## Comparison of crystals that contain platinum by degree of spin polarisation near the Fermi level and density of states near the Fermi level

For 13 crystals that contain platinum, the degree of spin polarisation near the Fermi level and density of states near the Fermi level given below were calculated with LDA in FLEUR. Geometries come from a separate, earlier relaxation with PBEsol. The mean atomic mass is not a calculated result but follows directly from the chemical formula.

```
crystal       structure  degree of spin polarisation (%)  mean atomic mass (u)  DOS within 0.2 eV of the Fermi level (states/eV per atom)
MnCoPt6          P4/mmm                               27                   161                                                       1.37
NiPt            WC type                               71                   127                                                       1.76
FeNiPt2            Pmmm                                9                   126                                                       1.22
FePt             P4/mmm                               25                   125                                                       0.71
CoPdPtRu           Pmmm                               13                   115                                                       1.60
CoNi2Pt2           Imm2                               55                   113                                                       1.38
Fe3NiPtIr          P4mm                               27                   102                                                       1.35
AlCoPt     half-Heusler                               69                    94                                                       1.33
VPtSi      half-Heusler                               79                    91                                                       0.88
CoCu4Pt            R-3m                               61                    85                                                       1.19
Fe2Ni5Pt         P4/mmm                               59                    75                                                       0.89
Fe3Ni4Pt         P4/mmm                               49                    75                                                       0.91
Co2PtSi3         P4/mmm                               12                    66                                                       0.87
```

Knowing the degree of spin polarisation near the Fermi level of a crystal in this set says little about its mean atomic mass. The lowest degree of spin polarisation near the Fermi level, 9 %, belongs to FeNiPt2, and the highest, 79 %, to VPtSi.